I ran PBE calculations in SIESTA 5.4.2 for 18 crystals of space group C2/c, and the table gives the resulting band gap, volume per atom and formation energy. With PBE, calculated band gaps tend to be smaller than the measured values. As a caveat, the calculations do not demonstrate that all of these crystals can be produced. Some of them have so far been described only on paper.

| crystal | band gap (eV) | volume per atom (Å³) | formation energy (eV/atom) |
|---|---|---|---|
| NaInSi2O6 | 3.3 | 12.071 | -2.316 |
| Mg2Zn | 0.0 | 19.280 | -0.011 |
| TaAsO5 | 3.0 | 14.165 | -1.901 |
| Zr3HfO8 | 4.0 | 11.540 | -3.485 |
| Zr2CN | 0.0 | 12.673 | -1.521 |
| TiNbVN3 | 0.0 | 9.855 | -1.446 |
| CaNiCl5 | 0.0 | 22.226 | -1.453 |
| CaCoCl5 | 0.0 | 22.569 | -1.471 |
| TaPO5 | 3.5 | 13.090 | -2.508 |
| ScInSi2O7 | 3.2 | 12.141 | -2.645 |
| NiH2SeO5 | 1.1 | 10.557 | -0.711 |
| TiTa2W | 0.0 | 17.330 | 0.003 |
| Cr2F5 | 0.3 | 13.107 | -2.537 |
| ScTaO4 | 3.7 | 11.305 | -3.219 |
| Zr3HfS8 | 0.9 | 20.992 | -1.531 |
| SbAsO5 | 1.5 | 14.185 | -0.916 |
| Zr3HfSe8 | 0.7 | 24.495 | -1.226 |
| Li2HfO3 | 4.4 | 10.258 | -2.864 |

The formation energy ranges from -3.485 eV/atom for Zr3HfO8 to 0.003 eV/atom for TiTa2W. As a rule, though not without exceptions, a larger band gap goes together with a lower formation energy in this table.

One departure from the trend: NiH2SeO5 has a larger band gap than Zr2CN (1.1 eV versus 0.0 eV), while its formation energy is higher (-0.711 eV/atom versus -1.521 eV/atom). For Zr3HfO8 -3.485 eV/atom, Zr3HfS8 -1.531 eV/atom, Zr3HfSe8 -1.226 eV/atom, with one element exchanged down the periodic table, the formation energy increases monotonically. A mean formation energy of -2.285 eV/atom is found for the 9 crystals that contain oxygen, compared with -1.244 eV/atom for the remainder.